The table lists the density of states near the Fermi level and lattice parameter a of 13 crystals of space group P3m1 that contain selenium, calculated with rVV10 in the unnamed code. The mean atomic mass is not a calculated result. It follows from the formula.

```
crystal     mean atomic mass (u)  DOS within 0.2 eV of the Fermi level (states/eV per atom)  a (Å)
NbMoSe3S                    76.3                                                       0.48  3.392
Mo2SeS3                     61.2                                                       0.44  3.279
Ti2MnSe2S4                  48.5                                                       0.23  3.467
Ti2CrSe2S4                  48.2                                                       0.42  3.470
Hf3Te2Se4                  123.0                                                       0.16  3.859
Ti2VSe2S4                   48.1                                                       0.32  3.442
HfWSe4                     113.0                                                       0.32  3.616
TaMoTeSe3                  106.9                                                       0.49  3.489
ZrWSe4                      98.5                                                       0.36  3.621
Ti2TeSe2S                   68.9                                                       0.41  3.551
Ge2TeSe2S                   77.1                                                       0.45  3.633
Sn2Te3Se                   116.5                                                       0.63  4.192
ZrWTe2Se2                  114.7                                                       0.34  3.646
```

Range of the density of states near the Fermi level: from 0.16 states/eV per atom for Hf3Te2Se4 to 0.63 states/eV per atom for Sn2Te3Se. No clear link between mean atomic mass and density of states near the Fermi level is visible here.

Of the crystals, 3 contain molybdenum. Their mean density of states near the Fermi level is 0.47 states/eV per atom, against 0.36 states/eV per atom for the others. Though Sn2Te3Se and ZrWTe2Se2 differ little in mean atomic mass (116.5 u against 114.7 u), their densities of states near the Fermi level differ clearly (0.63 states/eV per atom against 0.34 states/eV per atom).